The table lists the maximum atomic spin moments of 8 crystals of three elements, calculated with r2SCAN in VASP. Structural relaxation had been done separately, with PBEsol. Unlike the other columns, the mean atomic mass was fixed by the formula alone.

| crystal | structure | mean atomic mass (u) | max. spin moment of an atom (μB) |
|---|---|---|---|
| Sr2CoAg | P4/mmm | 86 | 1.63 |
| Sr3FeN3 | P6_3/m | 52 | 1.75 |
| FeIr3Sn4 | R3 | 138 | 2.20 |
| Fe5Ni4Pt3 | Pm | 92 | 3.14 |
| Mn3Zn4Cr | P4/mmm | 60 | 3.58 |
| MnPtO3 | R3c | 60 | 4.16 |
| Mn4SeS3 | P3m1 | 49 | 4.47 |
| SrEuGe4 | I-4m2 | 88 | 6.48 |

SrEuGe4 had the largest maximum atomic spin moment, 6.48 μB, and Sr2CoAg the smallest, 1.63 μB. We saw no clear link between the maximum atomic spin moment and the mean atomic mass of these crystals. Averaged over the 3 crystals that contain iron, the maximum atomic spin moment was 2.36 μB, compared with 4.06 μB for the others.